Values of Young's modulus, lattice parameter b and Poisson's ratio in crystals of space group Pmmm that contain palladium

For 14 crystals of space group Pmmm that contain palladium, the table reports the Young's modulus, lattice parameter b and Poisson's ratio as calculated with SevenNet-l3i5 in SevenNet 0.13.0.

```
crystal,Young's modulus (GPa),b (Å),Poisson's ratio
NiPd2Pt2Ge,64.6,4.12,0.4322
Pd2Pt2GeSn,67.4,4.17,0.4067
Pd2Pt2SiGe,79.9,4.09,0.4189
MnFeNiPd,122.3,3.67,0.3274
FeCoAuPd,150.6,3.96,0.3659
Fe6Co5Pd,154.2,5.63,0.3739
NiPdPt2,157.3,3.79,0.3818
MnCoNiPd,168.1,3.69,0.2978
Mn3Ni7PdPt,181.8,3.76,0.3324
MnFeCo2Ni2Pd2,182.9,3.69,0.3125
Ni7PdPtRu3,204.6,3.72,0.3532
Fe3Ni7PdPt,216.6,3.70,0.3285
Co3Ni7PdPt,224.4,3.67,0.3264
FeCoPd2,228.3,3.79,0.2948
```

The table shows a tendency for the Poisson's ratio to be higher when the lattice parameter b is larger. FeCoPd2 runs against this trend. Its lattice parameter b is larger than that of MnFeNiPd (3.79 Å against 3.67 Å), yet its Poisson's ratio is lower (0.2948 against 0.3274). Among the crystals that contain nickel, 9 in number, the lattice parameter b averages 3.76 Å. Among the rest it averages 4.33 Å.